## Computed Debye temperature, bulk modulus and longitudinal speed of sound for crystals of two elements

Using PBEsol in VASP, Debye temperature, bulk modulus and longitudinal speed of sound were calculated for 6 crystals of two elements, and the table gives the results.

| crystal | structure | elastic Debye temperature (K) | bulk modulus (GPa) | longitudinal speed of sound (km/s) |
|---|---|---|---|---|
| SnO | rock salt | 247.80 | 106.2 | 4.45 |
| Al3Ir | P-6m2 | 293.73 | 121.5 | 4.75 |
| CaGe2 | P6_3mc | 322.23 | 54.5 | 4.74 |
| AlW | Cmmm | 363.28 | 209.5 | 5.26 |
| VCr3 | Fm-3m | 566.33 | 262.9 | 7.40 |
| RuP4 | P2_1/c | 624.15 | 164.7 | 7.92 |

With 624.15 K, RuP4 has the highest Debye temperature in the table, while SnO has the lowest, 247.80 K. A tendency is clear: where the longitudinal speed of sound is higher, the Debye temperature is mostly higher too. Against the trend, the Debye temperature of Al3Ir (293.73 K) is lower than that of CaGe2 (322.23 K), even though the longitudinal speed of sound of Al3Ir is higher, 4.75 km/s against 4.74 km/s.